## Calculated mean nearest-neighbour distance and Young's modulus for crystals that contain tin

Take 11 crystals that contain tin. Their mean nearest-neighbour distance and Young's modulus were worked out with PBEsol in the unnamed code, and that is what the table shows.

```
crystal      structure  mean nearest-neighbour distance (Å)  Young's modulus (GPa)
CaSn3Se3S        Pm-3m                                2.944                   75.6
Sn3PbSeS3         Immm                                2.898                   80.8
Ni7Cu4PdSn4       Pmmm                                2.598                  151.4
Ge3Sn             Fmm2                                2.515                   69.1
Ge7Sn           Pmn2_1                                2.480                   98.1
Zr6AlSnC2        Fm-3m                                2.436                  149.3
Ba3SnO5         I4/mcm                                2.283                   89.5
Si3GeSnC            P1                                2.042                  156.0
Si2SnC            P31m                                2.006                  171.8
Mg2TiSnO6           R3                                1.972                  203.8
Si3SnC2             Cm                                1.855                  189.1
```

Mg2TiSnO6 comes out with the highest Young's modulus in the table, 203.8 GPa, while Ge3Sn has the lowest, 69.1 GPa. Looking across the table, a larger mean nearest-neighbour distance tends to come with a lower Young's modulus.

The tendency does not hold for every pair. Ni7Cu4PdSn4 has the larger mean nearest-neighbour distance (2.598 Å against 2.283 Å for Ba3SnO5), yet its Young's modulus of 151.4 GPa is higher than that of Ba3SnO5, at 89.5 GPa. If you split the table, the 3 crystals that contain silicon come to a mean Young's modulus of 172.3 GPa, and the rest to 114.7 GPa.